# Table of electron affinity and ionisation energy: sheets that contain titanium

For 8 sheets that contain titanium we have calculated the electron affinity and ionisation energy with r2SCAN+rVV10, and the runs were done in VASP 6.6.1. The results are tabulated below. These runs used structures relaxed previously with PBE+D3(BJ).

```
crystal            form  electron affinity (eV)  ionisation energy (eV)
TiIrBr6    single layer                     4.8                   5.389
HfTiSe3S   single layer                     5.5                   5.544
TiCl3      single layer                     5.3                   5.566
HfTiSe2S2      3 layers                     5.6                   5.666
TiS2       single layer                     5.8                   5.904
Ti3SnS8        2 layers                     6.4                   6.384
TiSnS4         2 layers                     6.4                   6.661
TiSn2S6        2 layers                     5.9                   6.706
```

By and large, the ionisation energy rises with the electron affinity. Crystals whose electron affinity is larger tend to have an ionisation energy that is higher. It does not hold for Ti3SnS8 against TiSn2S6: electron affinity 6.4 eV against 5.9 eV, but ionisation energy 6.384 eV against 6.706 eV, so the ionisation energy of Ti3SnS8 is lower. Ionisation energy runs from 5.389 eV for TiIrBr6 up to 6.706 eV for TiSn2S6.